Distance to the site's neighbours, gap between filled and empty levels and change in volume per atom of point defects in crystals that contain oxygen

Here we have 12 point defects in crystals that contain oxygen, and for each of them the distance to the site's neighbours, gap between filled and empty levels and change in volume per atom as calculated with HSEsol. The calculations were run in the unnamed code.

```
crystal     crystal structure                      defect  mean distance to neighbours (Å)  gap between filled and empty levels (eV)  change in volume (%)
WO3                    P4/nmm   V-doped, cell of 32 atoms                             1.81                                     0.000                -0.796
Ta2O5                    Cmmm                       10% H                             1.90                                     0.065                -0.269
Y2O3                     Ia-3  Pb-doped, cell of 40 atoms                             2.34                                     0.942                 0.661
ZrO2                   P2_1/c  Bi-doped, cell of 48 atoms                             2.24                                     0.994                 1.209
Ca2Nb2O7                Fd-3m  Na-doped, cell of 44 atoms                             2.33                                     1.047                 0.091
KNbO3                    Amm2   N-doped, cell of 40 atoms                             2.03                                     1.694                 0.693
SiO2                     Ibam   H-doped, cell of 54 atoms                             1.80                                     2.657                 3.779
YVO4                   I4_1/a   S-doped, cell of 24 atoms                             2.13                                     2.841                 4.667
LiNbO3                    R3c                    7.14% Cu                             2.37                                     2.993                 0.496
BiFeO3                    R3c  In-doped, cell of 40 atoms                             2.13                                     3.411                 2.279
KZn2BBr2O3                R32  Cd-doped, cell of 63 atoms                             2.15                                     5.052                 1.026
Y2Si2O7                  C2/m                      25% Sc                             2.12                                     6.636                -3.287
```

The gap between filled and empty levels spans from 0.000 eV for V-doped WO3 up to 6.636 eV for Y2Si2O7 with 25% Sc. If we set the gap between filled and empty levels against the change in volume per atom, no clear pattern emerges for these crystals.